### Formation energy, elastic constant C13 and elastic constant C11 of crystals that contain lanthanum

What we had here were 10 crystals that contain lanthanum, and for each of them we calculated the formation energy, elastic constant C13 and elastic constant C11 with MACE-MPA-0, using MACE.

| crystal | formation energy (eV/atom) | C13 (GPa) | C11 (GPa) |
|---|---|---|---|
| La2TiGaO6 (P4/mmm) | -3.07 | 139.68 | 318 |
| LaSnB12 (P4/mmm) | -0.22 | 92.82 | 351 |
| La4Zr2HfO12 (R-3) | -3.62 | 89.65 | 281 |
| La2GaInO6 (R3) | -2.62 | 84.73 | 197 |
| LaNiBP (P4/nmm) | -0.74 | 63.71 | 171 |
| LaAl3Ag2 (P6/mmm) | -0.38 | 57.27 | 128 |
| La3ScO6 (R3) | -3.52 | 48.85 | 176 |
| LaIn2Sn (P4/mmm) | -0.55 | 32.56 | 82 |
| LaTlS2 (R-3m) | -1.54 | 25.53 | 74 |
| LaCeBr6 (P-6) | -2.12 | 24.05 | 33 |

Between formation energy and elastic constant C11 we found no clear relation in this table. Averaged over the 4 crystals that contain oxygen, the formation energy came to -3.21 eV/atom, and over the rest to -0.93 eV/atom.